# Surface energy and mean nearest-neighbour distance of films with (001) faces that contain silicon

We report here the surface energy and mean nearest-neighbour distance of 16 films with (001) faces that contain silicon, as calculated at the SevenNet-l3i5 level in SevenNet.

```
crystal          crystal structure    film  surface energy (J/m²)  mean nearest-neighbour distance (Å)
CoNiSi(001)                   Pnma  10.5 Å                  2.200                                2.286
Co2SiGe(001)                  P2_1  13.5 Å                  1.589                                2.303
FeSi(001)                    P2_13   4.4 Å                  1.942                                2.311
CoIrSiGe(001)                 P2_1  14.3 Å                  1.344                                2.314
Mn2SiGe(001)                  P2_1   9.2 Å                  1.673                                2.364
NiRuSiGe(001)                 P2_1  14.3 Å                  1.199                                2.366
IrSi(001)                    P2_13   7.1 Å                  0.974                                2.428
HfNi2Si(001)                  Pmma  12.1 Å                  2.197                                2.429
RuSi(001)                    P2_13   7.1 Å                  1.800                                2.430
PtSi(001)                     Pnma   6.0 Å                  1.248                                2.457
LaMnSi2(001)                  Cmcm   6.0 Å                  1.244                                2.505
W3Si4Ge2(001)                 C2/m  13.7 Å                  1.529                                2.565
WMo2Si2Ge4(001)               C2/m  12.5 Å                  1.241                                2.610
WSi2(001)                   I4/mmm  15.7 Å                  1.825                                2.632
TiSiGe(001)                   C2/c   4.4 Å                  1.415                                2.635
TiSi2(001)                    Fddd   4.3 Å                  1.656                                2.645
```

- At 2.200 J/m², the surface energy of CoNiSi(001) is the highest in the set. The lowest value, 0.974 J/m², belongs to IrSi(001).
- Within this set, the mean nearest-neighbour distance does not vary with the surface energy in any systematic way.
- Averaged over the 3 crystals that contain nickel, the surface energy is 1.865 J/m². For the other crystals the mean is 1.498 J/m².